The following table summarises the bulk modulus, Debye temperature, density and estimated Vickers hardness of 10 crystals that contain arsenic, each calculated with PET-OMat-S as implemented in UPET.

```
crystal	structure	bulk modulus (GPa)	elastic Debye temperature (K)	density (g/cm³)	estimated Vickers hardness (GPa)
In4As3P	P3m1	49.60	244	5.144	4.0
AlGa6SbAs6	Cm	56.74	310	4.889	5.5
Ga5Sb4As	R3m	46.31	255	5.255	4.4
AlGa5Sb3As3	R3	49.06	270	4.954	4.5
In7AsP6	R3m	56.69	280	4.696	4.5
AlGa5As4P2	P1	65.09	354	4.486	6.2
AlGa3InAs4P	Cm	60.50	317	4.680	5.4
In5Sb3As2	R3m	39.81	191	5.362	2.8
Al3Ga3As4P2	Cm	67.80	378	3.977	6.3
In3AsP2	Pmm2	54.06	270	4.848	4.4
```

Among the crystals in the table, In5Sb3As2 has the highest density (5.362 g/cm³) and Al3Ga3As4P2 has the lowest density (3.977 g/cm³). In most cases, a higher density goes together with a lower bulk modulus.

The trend does not hold for In4As3P and AlGa5Sb3As3. Although In4As3P has the higher density of the two (5.144 g/cm³ against 4.954 g/cm³), its bulk modulus is higher than that of AlGa5Sb3As3 (49.60 GPa against 49.06 GPa). For the 6 crystals that contain phosphorus, the mean density comes to 4.638 g/cm³. The other crystals give a mean of 5.115 g/cm³.